Computed distance to the site's neighbours and change in volume per atom for point defects in crystals that contain oxygen

For 12 point defects in crystals that contain oxygen, I ran PBEsol calculations in the unnamed plane-wave code and collected the distance to the site's neighbours and change in volume per atom in the table below.

| crystal | crystal structure | defect | mean distance to neighbours (Å) | change in volume (%) |
|---|---|---|---|---|
| Sr3SiO | Pnma | 25% P | 2.8207 | 9.197 |
| ZrO2 | rutile | La-doped, cell of 24 atoms | 2.3323 | 4.426 |
| SnO2 | rutile | 6.25% Na | 2.2212 | 1.570 |
| Ba2ZrHfO6 | P4/mmm | 16.7% F | 2.1981 | 1.662 |
| Ti4Bi2O11 | C2/m | Zr-doped, cell of 34 atoms | 2.0727 | 2.752 |
| NbO | Pm-3m | 16.7% W | 2.0572 | -1.186 |
| CaCuO2 | P4/mmm | In-doped, cell of 32 atoms | 2.0361 | 3.033 |
| ReO3 | P6_322 | Nb-doped, +1.5% biaxial strain in the (0001) plane, cell of 24 atoms | 1.9724 | 1.436 |
| Mg2ZnCd3O6 | Cm | Ni-doped, cell of 24 atoms | 1.9371 | -3.225 |
| Al2Ga2GeO8 | C2/m | N-doped, cell of 26 atoms | 1.9194 | 0.913 |
| SiO2 | I-42d | Fe-doped, cell of 24 atoms | 1.7588 | 0.526 |
| CaCu2O3 | Pmmn | 16.7% H | 1.6253 | -4.150 |

There is a tendency for the distance to the site's neighbours to be larger where the change in volume per atom is larger. An exception to this is In-doped CaCuO2 compared with SnO2 with 6.25% Na. Its change in volume per atom is larger (3.033 % against 1.570 %), and still its distance to the site's neighbours (2.0361 Å) is smaller than that of SnO2 with 6.25% Na (2.2212 Å).